## Mean nearest-neighbour distance and surface energy for a set of films with (110) faces that contain platinum

We report the mean nearest-neighbour distance and surface energy of 9 films with (110) faces that contain platinum, calculated at the MEAM level with LAMMPS.

| crystal | crystal structure | film | mean nearest-neighbour distance (Å) | surface energy (J/m²) |
|---|---|---|---|---|
| CuPt3(110) | Pmmm | 6.8 Å | 2.689 | 1.65 |
| FePt(110) | P4/mmm | 11.4 Å | 2.610 | 2.76 |
| CoPt(110) | P4/mmm | 3.8 Å | 2.563 | 2.33 |
| VPt2(110) | Immm | 8.9 Å | 2.650 | 2.27 |
| Cu2Pt(110) | Immm | 10.9 Å | 2.565 | 1.49 |
| Cu3Pt(110) | Pmmm | 4.3 Å | 2.508 | 1.41 |
| AlPt(110) | CsCl type | 13.0 Å | 2.619 | 1.85 |
| CuPt(110) | P4mm | 5.8 Å | 2.560 | 1.92 |
| NiPt(110) | P4/mmm | 9.5 Å | 2.592 | 2.18 |

Here the surface energy and the mean nearest-neighbour distance appear largely unrelated. In this set, the mean nearest-neighbour distance spans 2.508 Å (Cu3Pt(110)) to 2.689 Å (CuPt3(110)).